Crystals of space group P-6m2 that contain selenium: calculated minimum direct gaps

For 7 crystals of space group P-6m2 that contain selenium, the table shows the minimum direct gaps. These were obtained from HSE06 calculations in VASP. The structures used here come from an earlier relaxation with rev-vdW-DF2. The mean atomic mass depends only on the formula, not on the calculations.

| crystal | minimum direct gap (eV) | mean atomic mass (u) |
|---|---|---|
| ZnPbSe2 | 0.61 | 107.6 |
| WMoTe2Se2 | 0.72 | 115.5 |
| W3MoTe2Se6 | 0.86 | 114.7 |
| GaInSe2 | 1.25 | 85.6 |
| MoTeSe | 1.53 | 100.8 |
| WMo3Se8 | 1.74 | 92.0 |
| MgPbSeS | 2.31 | 85.6 |

At the top of the range in minimum direct gap stands MgPbSeS, with 2.31 eV. At the bottom stands ZnPbSe2, with 0.61 eV. The table shows an inverse link. A larger minimum direct gap mostly comes with a lower mean atomic mass. WMo3Se8 does not fit the pattern when set beside GaInSe2. Its minimum direct gap is larger (1.74 eV against 1.25 eV). Its mean atomic mass is higher (92.0 u against 85.6 u).